**Calculated minimum direct gaps for crystals of space group P4/nmm**

The table below gives the minimum direct gaps of 11 crystals of space group P4/nmm, calculated with LDA in FLEUR MaX-R8.1. The geometries used here are not relaxed with the same method as the properties. They come from an earlier relaxation with PBE+D3(BJ). Mean atomic masses are included for reference. They are fixed by the composition and do not come from the calculations.

<table>
<tr><th>crystal</th><th>mean atomic mass (u)</th><th>minimum direct gap (eV)</th></tr>
<tr><td>CuBr</td><td>71.7</td><td>0.7</td></tr>
<tr><td>CuCl</td><td>49.5</td><td>0.8</td></tr>
<tr><td>LaBiTe2O</td><td>123.8</td><td>0.8</td></tr>
<tr><td>LaBiSe2O</td><td>104.4</td><td>0.8</td></tr>
<tr><td>LaBiS2O</td><td>85.6</td><td>0.8</td></tr>
<tr><td>LiBiSO</td><td>66.0</td><td>1.5</td></tr>
<tr><td>MgO</td><td>20.2</td><td>1.7</td></tr>
<tr><td>PbO</td><td>111.6</td><td>2.1</td></tr>
<tr><td>SrHI</td><td>71.8</td><td>3.0</td></tr>
<tr><td>BaO</td><td>76.7</td><td>3.4</td></tr>
<tr><td>SrHCl</td><td>41.4</td><td>3.7</td></tr>
</table>

The mean atomic mass and the minimum direct gap do not appear to be related in any consistent way here.